Crystals of space group R3m and their volume per atom and density

We calculated the volume per atom and density of 9 crystals of space group R3m with PET-OMat-S, using UPET 0.3.1, and the results are listed below. The mean atomic mass does not come out of the calculations but follows from the chemical formula.

| crystal | mean atomic mass (u) | volume per atom (Å³) | density (g/cm³) |
|---|---|---|---|
| AlAgAu | 110.61 | 17.40 | 10.555 |
| AsTe3 | 114.43 | 29.14 | 6.521 |
| AlCuS2 | 38.66 | 18.88 | 3.400 |
| InPd2BiSb2 | 130.03 | 24.41 | 8.845 |
| AlGaAsP | 50.65 | 22.23 | 3.783 |
| Al3Ga2N5 | 29.04 | 11.09 | 4.350 |
| GaIn4P5 | 68.39 | 25.33 | 4.482 |
| Li2MgGe2Sn | 50.36 | 21.53 | 3.885 |
| CrInFeO4 | 40.95 | 12.56 | 5.415 |

If you compare pairs of crystals, the one with the higher mean atomic mass mostly also has the higher density. The tendency does not hold for AlGaAsP and Al3Ga2N5. The mean atomic mass of AlGaAsP is 50.65 u and that of Al3Ga2N5 is 29.04 u, but the density of AlGaAsP (3.783 g/cm³) is lower than that of Al3Ga2N5 (4.350 g/cm³). The heavier atoms of AlGaAsP would by themselves make it denser than Al3Ga2N5. It is less dense all the same, because each atom takes up more room, 22.23 Å³ compared with 11.09 Å³. AlAgAu comes out on top in density, at 10.555 g/cm³, while AlCuS2 sits at the bottom with 3.400 g/cm³.

Some of these crystals exist only on paper, and calculations of this kind do not show whether they can be made.